### Crystals of space group R3m that contain phosphorus: band gaps

For 12 crystals of space group R3m that contain phosphorus, we calculated the band gaps. The calculations used HSE06 and were carried out in the unnamed code. The atomic positions and cells come from an earlier relaxation with PBEsol. The mean atomic mass needs no simulation. Each formula determines it.

| crystal | mean atomic mass (u) | band gap (eV) |
|---|---|---|
| Fe3PO7 | 28.23 | 3.240 |
| Al2GaB2P5 | 30.02 | 1.367 |
| Al4GaP5 | 33.25 | 2.216 |
| GaAlP2 | 39.66 | 2.272 |
| Al2AsP | 39.96 | 2.029 |
| AlInP2 | 50.94 | 2.047 |
| Al2SbP | 51.67 | 1.119 |
| Ga2AsP | 61.34 | 1.885 |
| AlGaSbP | 62.36 | 0.985 |
| In2AsP | 83.88 | 0.820 |
| In4SbAsP2 | 89.74 | 0.000 |
| In5SbAs3P | 95.16 | 0.000 |

There is a clear tendency here. The mean atomic mass is usually lower when the band gap is larger. Compare AlInP2 with Al2GaB2P5. The band gap is 2.047 eV for AlInP2 and 1.367 eV for Al2GaB2P5. The mean atomic mass is 50.94 u for AlInP2 and 30.02 u for Al2GaB2P5. So AlInP2 has the larger band gap but the higher mean atomic mass.